## Table of volume per atom and lattice parameter c for crystals with the rutile structure

The following table covers 10 crystals with the rutile structure. Their volume per atom and lattice parameter c are not measured values but results of PET-OMAD-S calculations that I carried out with UPET.

```json
[
  {"crystal": "Li2O", "volume per atom (Å³)": 9.3, "c (Å)": 3.0500},
  {"crystal": "RhO2", "volume per atom (Å³)": 10.3, "c (Å)": 3.0784},
  {"crystal": "PbO2", "volume per atom (Å³)": 14.3, "c (Å)": 3.4156},
  {"crystal": "Zr2N", "volume per atom (Å³)": 15.7, "c (Å)": 3.2742},
  {"crystal": "Na2O", "volume per atom (Å³)": 16.6, "c (Å)": 3.6150},
  {"crystal": "WS2", "volume per atom (Å³)": 18.0, "c (Å)": 3.2111},
  {"crystal": "GeSe2", "volume per atom (Å³)": 23.3, "c (Å)": 3.7111},
  {"crystal": "K2O", "volume per atom (Å³)": 25.2, "c (Å)": 4.1775},
  {"crystal": "PbCl2", "volume per atom (Å³)": 32.8, "c (Å)": 4.3857},
  {"crystal": "SrBr2", "volume per atom (Å³)": 38.0, "c (Å)": 4.6429}
]
```

Where one crystal has a larger lattice parameter c than another, its volume per atom is in most cases larger too. Compared with WS2, PbO2 has a larger lattice parameter c, 3.4156 Å against 3.2111 Å. Its volume per atom, however, is smaller: 14.3 Å³ for PbO2 and 18.0 Å³ for WS2.